Table of formation energy and lattice parameter a for crystals of space group P-31c

The table below lists the formation energy and lattice parameter a of 11 crystals of space group P-31c, calculated with PBE+U in VASP 6.6.1. The mean atomic mass follows from the formula, so it is not a calculated result.

```
crystal,formation energy (eV/atom),a (Å),mean atomic mass (u)
MnCuHgF6,-2.132,5.50,48.1
VAg5HgO6,-0.843,5.91,68.2
SrTlNiF6,-2.809,5.83,51.6
ZnCoAgF6,-2.065,5.43,38.5
Li2Fe2B2O7,-2.218,4.92,19.9
LiVPdF6,-2.624,5.21,30.9
LiCrPdF6,-2.546,5.17,31.0
LiZnNiF6,-2.436,5.02,27.2
MgVCuF6,-2.913,5.20,28.1
MnAlCuF6,-2.916,5.27,28.8
Li2Ni2B2O7,-1.882,4.83,20.4
```

Taken as a whole, the table shows a tendency for the mean atomic mass to be higher in crystals whose lattice parameter a is larger. Not every pair follows the pattern. For MnAlCuF6 and LiCrPdF6, the lattice parameters a are 5.27 Å and 5.17 Å, so MnAlCuF6 has the larger lattice parameter a, yet the mean atomic masses are 28.8 u and 31.0 u, and the mean atomic mass of MnAlCuF6 is the lower one. The lattice parameter a ranges from 4.83 Å for Li2Ni2B2O7 to 5.91 Å for VAg5HgO6. Averaged over the 5 crystals that contain lithium, the lattice parameter a is 5.03 Å, compared with 5.52 Å for the rest.